## Energy above the bulk and minimum direct gap in a set of sheets that contain indium

The table below lists the energy above the bulk and minimum direct gap of 20 sheets that contain indium, and every value in it was calculated with rev-vdW-DF2 in Quantum ESPRESSO 7.5.

\begin{tabular}{lrrr}
\hline
crystal & form & energy above the bulk (J/m²) & minimum direct gap (eV) \\
\hline
InB2N3 & 3 layers & 0.43 & 2.078 \\
InSnBiTe4 & single layer & 0.33 & 0.657 \\
InGeSbTe4 & single layer & 0.37 & 0.723 \\
InBr3 & 2 layers & 0.19 & 2.624 \\
InBr & 2 layers & 0.32 & 1.706 \\
GaIn3Se2S2 & single layer & 0.25 & 1.658 \\
InI & single layer & 0.33 & 2.314 \\
AlIn2Se3 & single layer & 0.25 & 1.985 \\
GaInSeS & 3 layers & 0.20 & 0.947 \\
Ga2In2SeS3 & 2 layers & 0.26 & 1.347 \\
In2BrCl & 3 layers & 0.32 & 1.517 \\
Ga2InSe3 & 2 layers & 0.26 & 1.106 \\
InSe & single layer & 0.37 & 1.849 \\
In6TeSe2S3 & single layer & 0.24 & 1.276 \\
AlInTeSe & 2 layers & 0.25 & 0.457 \\
In2IBr & 2 layers & 0.33 & 1.624 \\
InSiTe3 & 3 layers & 0.30 & 0.438 \\
Ga5InTe6 & single layer & 0.27 & 1.296 \\
GaInTeSe & 3 layers & 0.37 & 0.874 \\
MgIn2Se4 & 2 layers & 0.24 & 0.468 \\
\hline
\end{tabular}

The energy above the bulk and the minimum direct gap do not seem to follow each other in any clear way for the crystals listed.